Calculated electron affinity, ionisation energy and minimum direct gap for films that contain antimony

Here are the electron affinity, ionisation energy and minimum direct gap for 7 films that contain antimony. All values were calculated with PBEsol+D3, using SIESTA 5.4.2. The structures used here come from an earlier relaxation with PBEsol, not with the method used for these values.

| crystal | crystal structure | film | electron affinity (eV) | ionisation energy (eV) | minimum direct gap (eV) |
|---|---|---|---|---|---|
| Ga2SbP(110) | – | 9 Å, P at the surface | 4.33 | 4.742 | 0.5 |
| AlGaInSb3(100) | Imm2 | 11.1 Å | 4.00 | 4.492 | 0.7 |
| B10Sb2P3N5(11-20) | – | 7 Å, Sb at the surface | 4.04 | 4.396 | 0.7 |
| Ga2SbAs(110) | – | 9 Å, As at the surface | 3.98 | 4.647 | 0.8 |
| Ga2BiSb(110) | – | 9 Å, Bi at the surface | 3.58 | 3.939 | 0.8 |
| GaSb(11-20) | wurtzite | 6.5 Å | 4.36 | 4.871 | 0.9 |
| Al3Ga2Sb4As(11-20) | R3m | 8.6 Å | 4.02 | 4.725 | 1.1 |

GaSb(11-20) has the highest ionisation energy in the table, 4.871 eV, and Ga2BiSb(110) the lowest, 3.939 eV. On the whole, the electron affinity tends to be larger where the ionisation energy is higher. Compare Ga2SbAs(110) and B10Sb2P3N5(11-20): the ionisation energy is higher for Ga2SbAs(110) (4.647 eV, against 4.396 eV), but the electron affinity is smaller (3.98 eV, against 4.04 eV).